The table lists minimum direct gap, electron affinity and ionisation energy for 17 films that contain lead, all calculated with HSE06 in VASP. Before these calculations, the structures had been relaxed with PBEsol.

```
crystal            crystal structure                     film  minimum direct gap (eV)  electron affinity (eV)  ionisation energy (eV)
CdPbF4(001)                        –   8 Å, Cd at the surface                    5.629                    3.04                   8.247
CdPbS2(100)                   Pmn2_1                    3.9 Å                    2.149                    3.43                   5.582
CdPb3S4(11-20)                  R-3m                    8.2 Å                    2.268                    3.07                   5.268
Pb2SeS(100)                   Pmn2_1                    4.3 Å                    2.386                    2.97                   5.228
Hg2Pb3Te5(11-20)                   –  11 Å, Hg at the surface                    1.138                    4.45                   5.123
GePbSeS(100)                  Pmn2_1                    4.1 Å                    1.932                    3.38                   5.116
CdPbTe2(11-20)                  R-3m                    8.8 Å                    1.582                    3.92                   5.047
SnPbTeS(11-20)                   R3m                    4.3 Å                    1.875                    3.24                   5.008
SnPb4Se5(100)                 I4/mmm                    4.3 Å                    1.943                    3.08                   4.982
Pb3Se2S(100)                    Immm                    8.5 Å                    1.782                    3.29                   4.962
Ge2Pb3Te5(11-20)                   –  11 Å, Ge at the surface                    0.368                    4.43                   4.794
Pb3TeSeS(100)                   I4mm                    6.5 Å                    1.206                    3.87                   4.776
SnPb2TeSe2(100)                 Imm2                    8.7 Å                    1.091                    3.66                   4.750
Sn2PbS3(11-20)                 P-3m1                    8.2 Å                    1.536                    3.29                   4.730
PbSe(001)                  rock salt                    9.2 Å                    1.188                    3.53                   4.715
Pb4Se3S(110)                  P4/mmm                    9.1 Å                    1.262                    3.41                   4.676
Sn2Pb3Te3Se2(010)               Imm2                   12.5 Å                    0.883                    3.42                   4.292
```

A tendency showed between minimum direct gap and electron affinity: as one rose, the other mostly fell. Against this tendency, CdPbTe2(11-20) had a larger minimum direct gap than Sn2Pb3Te3Se2(010) (1.582 eV and 0.883 eV) but a larger electron affinity (3.92 eV and 3.42 eV). Averaged over the 7 crystals that contain tellurium, the electron affinity was 3.86 eV. For the rest it was 3.25 eV. At the top of the range in electron affinity stood Hg2Pb3Te5(11-20) with 4.45 eV, and at the bottom Pb2SeS(100) with 2.97 eV.